### Crystals of three elements: mean nearest-neighbour distance, density and formation energy

This table holds calculated mean nearest-neighbour distance, density and formation energy for 12 crystals of three elements. The method is PET-OMAD-S, the program UPET.

```
crystal           mean nearest-neighbour distance (Å)  density (g/cm³)  formation energy (eV/atom)
BaMgAl3 (I-4m2)                                 2.874             3.29                      -0.172
HfSnTe4 (I-4)                                   2.738             6.25                      -0.190
TiSiGe (Fdd2)                                   2.568             5.63                      -0.583
AgPtMo6 (Pm-3)                                  2.556            11.91                       0.120
Zn3Pt4Ge3 (P2/m)                                2.509            12.23                      -0.410
In4As3N (Amm2)                                  2.406             5.88                      -0.015
Al2InP3 (Imm2)                                  2.391             3.30                      -0.443
In2CS (P3m1)                                    2.276             5.51                       0.262
Sc5InN6 (P-3m1)                                 2.240             5.15                      -1.710
TaNb5N6 (P-6m2)                                 2.213             9.47                      -1.353
TiNb7N8 (Cmmm)                                  2.152             8.11                      -1.284
CdSiN2 (R-3m)                                   1.799             4.54                       0.401
```

Sorting by formation energy leaves the density without any clear pattern. The mean density is 4.96 g/cm³ among the 4 crystals that contain indium and 7.68 g/cm³ among the rest.